**Change in volume per atom, distance to the site's neighbours and maximum gap near the Fermi level, computed for calcium-doped crystals that contain oxygen**

The table below lists change in volume per atom, distance to the site's neighbours and maximum gap near the Fermi level for 13 calcium-doped crystals that contain oxygen, all calculated with PBE in VASP.

```
crystal     crystal structure                                                                defect  change in volume (%)  mean distance to neighbours (Å)  max. gap near the Fermi level (eV)
LuY2ScO6                   R3                                            Ca-doped, cell of 40 atoms                   0.2                            2.392                                 4.6
La2AlGaO6                 R-3                                            Ca-doped, cell of 30 atoms                  -0.7                            2.392                                 4.5
LaLuO3                   P3m1                                            Ca-doped, cell of 30 atoms                   1.4                            2.327                                 4.3
LuTaO4                   C2/c                                            Ca-doped, cell of 24 atoms                   2.0                            2.423                                 4.1
Sr2HfO4                  Pbam                                            Ca-doped, cell of 28 atoms                  -1.4                            2.529                                 3.5
NaLiTaNbO6                 R3                                            Ca-doped, cell of 40 atoms                   0.7                            2.444                                 2.9
NaNO3                    R-3c                                            Ca-doped, cell of 40 atoms                   0.2                            2.384                                 2.9
Sr2TiSnO6                I4/m                                            Ca-doped, cell of 40 atoms                  -0.7                            2.818                                 2.8
LaLuSO2                  P3m1  Ca-doped, +1.5% biaxial strain in the (0001) plane, cell of 35 atoms                  -0.4                            2.438                                 2.5
BaO                 rock salt                                            Ca-doped, cell of 32 atoms                  -2.2                            2.608                                 2.1
SrTiO3                   P4mm                                            Ca-doped, cell of 30 atoms                  -0.2                            2.796                                 1.9
K2TaNbO6                Fm-3m                                            Ca-doped, cell of 30 atoms                  -0.2                            2.792                                 1.7
Rb2Sn2O3                 R-3m                                            Ca-doped, cell of 28 atoms                  -3.9                            2.736                                 1.3
```

In most cases, a crystal whose maximum gap near the Fermi level is larger has a smaller distance to the site's neighbours. Ca-doped Sr2TiSnO6 runs against this tendency: its maximum gap near the Fermi level of 2.8 eV is larger than that of Ca-doped Rb2Sn2O3 (1.3 eV), yet its distance to the site's neighbours, 2.818 Å, is larger than the 2.736 Å of Ca-doped Rb2Sn2O3.